### Crystals that contain silicon and their calculated band gap and effective electron mass

Using PBEsol in GPAW, we obtain the band gap and effective electron mass of 6 crystals that contain silicon. The table below lists the results. The column for mean atomic mass comes from the formula alone and not from the calculations.

```
crystal,band gap (eV),electron mass (mₑ),mean atomic mass (u)
Si5Ge (Pm),0.36,0.3,35.51
Si3Sn3N8 (Pm),1.45,0.3,39.46
SrSi2 (Pnma),0.47,0.4,47.93
Zr2TiSiO8 (C2/m),1.52,1.0,32.20
Si4Ge3SnC8 (R3m),1.18,0.3,34.06
ZrSiN2O (Cm),2.77,1.2,32.66
```

Crystals with a larger band gap tend to have a larger effective electron mass as well, though the relation is not strict. Compared with SrSi2, Si3Sn3N8 has a larger band gap, 1.45 eV against 0.47 eV, but an effective electron mass that is smaller, 0.3 mₑ against 0.4 mₑ. The band gap ranges from 0.36 eV for Si5Ge to 2.77 eV for ZrSiN2O.